# Crystals of space group P-3m1 compared by density, formation energy, density of states near the Fermi level and volume per atom

Computed with r2SCAN-L (VASP): density, formation energy, density of states near the Fermi level and volume per atom for 7 crystals of space group P-3m1.

\begin{tabular}{lrrrr}
\hline
crystal & density (g/cm³) & formation energy (eV/atom) & DOS within 0.2 eV of the Fermi level (states/eV per atom) & volume per atom (Å³) \\
\hline
Y3Mg2Al & 3.72 & -0.253 & 0.92 & 25.45 \\
Y3Mg2Zn & 4.15 & -0.185 & 1.11 & 25.41 \\
Y3Mg2Sn & 4.56 & -0.367 & 0.65 & 26.34 \\
Al3Cu2 & 4.74 & -0.175 & 0.23 & 14.58 \\
Ga3Cu2 & 7.31 & -0.022 & 0.38 & 15.27 \\
Cu2Sn3 & 7.43 & 0.157 & 0.41 & 21.60 \\
In3Cu2 & 7.95 & 0.037 & 0.37 & 19.71 \\
\hline
\end{tabular}

Where the density of states near the Fermi level is higher, the volume per atom is mostly larger as well. Compare Y3Mg2Zn and Y3Mg2Sn: the density of states near the Fermi level of Y3Mg2Zn is higher (1.11 states/eV per atom against 0.65 states/eV per atom), while its volume per atom is smaller (25.41 Å³ against 26.34 Å³).